This table gives the band gap and elastic constant C13 of 11 crystals of space group P-3m1 that contain sulfur as calculated with LDA in CP2K.

| crystal | band gap (eV) | C13 (GPa) |
|---|---|---|
| Al2Ge2S5 | 0.000 | 24 |
| Sn6SeS5 | 0.000 | 49 |
| In2Se2S | 0.000 | 18 |
| GeSeS | 0.000 | 19 |
| ZnPb2Te2S | 0.000 | 46 |
| In2S3 | 0.268 | 18 |
| In2SeS | 0.453 | 15 |
| SnSeS | 0.480 | 21 |
| Al2S3 | 0.881 | 10 |
| Al2SeS | 1.075 | 11 |
| Ga2SeS | 1.126 | 11 |

The series Al2SeS 1.075 eV, Ga2SeS 1.126 eV, In2SeS 0.453 eV shows no steady trend in band gap as the changing element descends its group. In most pairs of crystals, the one with the larger band gap has the lower elastic constant C13. SnSeS and In2Se2S go against this tendency: SnSeS has the larger band gap (0.480 eV against 0.000 eV), yet its elastic constant C13 is higher, 21 GPa against 18 GPa.